### Calculated surface energy, mean nearest-neighbour distance and band gap of films that contain aluminium

Listed below are 16 films that contain aluminium with their surface energy, mean nearest-neighbour distance and band gap. These are calculated values, obtained with PBE in VASP.

| crystal | crystal structure | film | surface energy (J/m²) | mean nearest-neighbour distance (Å) | band gap (eV) |
|---|---|---|---|---|---|
| TaAlO4(110) | C2/m | 7.2 Å | 0.741 | 1.80 | 3.998 |
| Al2AgPd(110) | Heusler | 6.6 Å | 0.854 | 2.68 | 0.000 |
| Ti2AlGa(110) | P4/mmm | 4.0 Å | 1.597 | 2.76 | 0.000 |
| LiAl3(100) | I4/mmm | 6.1 Å | 0.902 | 2.79 | 0.000 |
| TiAl3(100) | I4/mmm | 11.5 Å | 1.804 | 2.72 | 0.000 |
| La2ScAlO6(11-20) | R-3 | 11.2 Å | 0.989 | 2.02 | 3.804 |
| Al2Cu(100) | C2/m | 20.1 Å | 0.843 | 2.64 | 0.000 |
| Al4GaAs5(100) | Imm2 | 8.1 Å | 0.682 | 2.46 | 1.195 |
| Al3As2P(010) | Imm2 | 12.0 Å | 0.713 | 2.41 | 1.087 |
| AlP(110) | zinc blende | 15.6 Å | 0.895 | 2.36 | 1.255 |
| AlGaInAs3(11-20) | P3m1 | 6.2 Å | 0.562 | 2.50 | 0.448 |
| AlGaO3(10-11) | R-3 | 4.1 Å | 1.078 | 1.85 | 2.399 |
| Al3SbAsP(010) | Imm2 | 6.2 Å | 0.701 | 2.46 | 0.000 |
| AlPt(110) | P4/mmm | 13.7 Å | 0.820 | 2.63 | 0.000 |
| AlIn4As4P(11-20) | R3m | 8.6 Å | 0.477 | 2.57 | 1.034 |
| Al4Ni(10-11) | R-3m | 4.9 Å | 1.088 | 2.48 | 0.000 |

At 1.804 J/m², the surface energy of TiAl3(100) is the highest in the table. That of AlIn4As4P(11-20), at 0.477 J/m², is the lowest. I see no clear relation between the mean nearest-neighbour distance and the surface energy in this table. Ti2AlGa(110) and LiAl3(100) have nearly the same mean nearest-neighbour distance (2.76 Å and 2.79 Å) but clearly different values of surface energy (1.597 J/m² and 0.902 J/m²). The 5 crystals that contain arsenic have a mean surface energy of 0.627 J/m², the others one of 1.056 J/m².